The table below lists 7 crystals that contain platinum with their formation energy and volume per atom, all calculated with PBEsol in VASP.

| crystal | structure | formation energy (eV/atom) | volume per atom (Å³) |
|---|---|---|---|
| Co3NiCu5Pt | P4mm | 0.1371 | 11.476 |
| Co2Pt | CdI2 type | 0.0152 | 12.278 |
| MnNi3Pt4 | P4mm | -0.1193 | 13.108 |
| Ce2Pt3Ru3B4 | P6/mmm | -0.5374 | 13.445 |
| Al8Pt5Ru3 | Pm-3m | -0.8999 | 13.716 |
| CePt2Si2 | P4/nmm | -1.1234 | 17.244 |
| TaPt2WTe8 | P2/m | -0.1320 | 25.740 |

Of all entries, TaPt2WTe8 has the largest volume per atom (25.740 Å³), while the volume per atom of Co3NiCu5Pt is smallest (11.476 Å³). The volume per atom and the formation energy tend to move in opposite directions in this table. An exception to this is TaPt2WTe8 compared with Al8Pt5Ru3. Its volume per atom is larger (25.740 Å³ against 13.716 Å³), and still its formation energy (-0.1320 eV/atom) is higher than that of Al8Pt5Ru3 (-0.8999 eV/atom).